Below are 10 films that contain zinc, each with its electron affinity and minimum direct gap as calculated with PBE in GPAW 26.7.0. All structures were first relaxed with r2SCAN. The calculations here then started from them.

```
crystal          crystal structure    film  electron affinity (eV)  minimum direct gap (eV)
Zn2SnO4(010)                  Pbam   9.7 Å                     4.7                    1.467
ZnSiP2(110)                  I-42d   7.6 Å                     4.6                    1.093
ZnCdSe2(11-20)                P3m1  12.4 Å                     4.2                    1.487
MgZn2Se3(010)                 Imm2  18.3 Å                     4.1                    1.934
ZnCdTeSe(11-20)                R3m   8.6 Å                     4.0                    1.499
Zn2TeSe(11-20)                 R3m   8.3 Å                     3.7                    1.752
ZnS(001)                  P4_2/mnm  15.2 Å                     3.6                    2.399
ZnCd2Te3(100)                 Imm2   6.7 Å                     3.6                    1.649
ZnCdTe2(11-20)                P3m1   6.6 Å                     3.4                    1.998
Zn2BeSeS2(010)                Imm2  22.2 Å                     3.2                    2.636
```

The minimum direct gap ranges from 1.093 eV for ZnSiP2(110) up to 2.636 eV for Zn2BeSeS2(010). Crystals with a larger electron affinity mostly have a smaller minimum direct gap. MgZn2Se3(010) and ZnCd2Te3(100) go against this. MgZn2Se3(010) has the larger electron affinity, 4.1 eV to 3.6 eV, while its minimum direct gap of 1.934 eV is larger than the 1.649 eV of ZnCd2Te3(100).